Crystals of space group R-3: lattice parameter a and band gap

Here you find 10 crystals of space group R-3 with their lattice parameter a and band gap, all calculated with LAK using VASP.

| crystal | a (Å) | band gap (eV) |
|---|---|---|
| CaY2CrO6 | 5.76 | 0.0 |
| Li8PbO6 | 5.56 | 3.0 |
| CdTiO3 | 5.31 | 3.5 |
| SrSnO3 | 5.64 | 3.6 |
| La2TeO6 | 5.91 | 4.6 |
| BaSnB2O6 | 5.07 | 4.7 |
| SrSnB2O6 | 4.98 | 4.7 |
| MgSnB2O6 | 4.73 | 4.8 |
| CaSnB2O6 | 4.89 | 4.9 |
| Na2MgC2O6 | 4.91 | 5.3 |

I see a tendency for band gap and lattice parameter a to move in opposite directions, with some exceptions. Among the exceptions I count La2TeO6 and Li8PbO6. Here the crystal with the larger band gap, La2TeO6 (4.6 eV against 3.0 eV), has the larger lattice parameter a (5.91 Å against 5.56 Å). No crystal in the table has a band gap above that of Na2MgC2O6 (5.3 eV) or below that of CaY2CrO6 (0.0 eV). Take the series MgSnB2O6 4.8 eV, CaSnB2O6 4.9 eV, SrSnB2O6 4.7 eV, BaSnB2O6 4.7 eV. One element goes down its group step by step, yet the band gap does not change in one direction. A mean band gap of 4.8 eV holds for the 4 crystals that contain boron, and one of 3.3 eV for all others.